The table lists the density, formation energy and mean nearest-neighbour distance of 12 crystals that contain potassium. The values were calculated with PET-MAD-S 1.6 in UPET. The mean atomic mass depends only on the formula. The calculations do not affect it.

```
crystal             density (g/cm³)  mean atomic mass (u)  formation energy (eV/atom)  mean nearest-neighbour distance (Å)
KHg2 (Imma)                    7.69                 146.8                      -0.295                               3.2362
K2CdAu4S4 (Ibam)               6.65                 100.6                      -0.710                               2.5168
K2SnPbF6 (P4/mmm)              4.09                  51.8                      -2.572                               2.5302
KYCdN2 (P-4m2)                 3.94                  53.7                      -0.492                               2.4647
K2TeBr6 (P4/mnc)               3.69                  76.1                      -1.292                               2.8814
K2SnPbCl6 (P4/mmm)             2.94                  61.7                      -1.593                               3.0010
K2GeSnCl6 (Pm)                 2.64                  48.2                      -1.553                               2.5902
KNa2AlF6 (Fm-3m)               2.51                  22.6                      -3.252                               2.1007
K4SnS4 (P-43m)                 2.45                  44.8                      -1.182                               2.7663
KNa2ScF6 (Fm-3m)               2.33                  24.4                      -3.336                               2.2715
KLi2BN2 (I4/mmm)               2.18                  15.3                      -0.904                               1.8557
K3Li3AsP (R3m)                 1.85                  30.5                      -0.582                               2.7890
```

Crystals with a higher mean atomic mass mostly have a larger mean nearest-neighbour distance as well. K2CdAu4S4 goes against this tendency when set beside K3Li3AsP. Its mean atomic mass is higher (100.6 u against 30.5 u). Its mean nearest-neighbour distance is smaller (2.5168 Å against 2.7890 Å). The smallest mean nearest-neighbour distance is found for KLi2BN2, with 1.8557 Å. The largest is found for KHg2, with 3.2362 Å.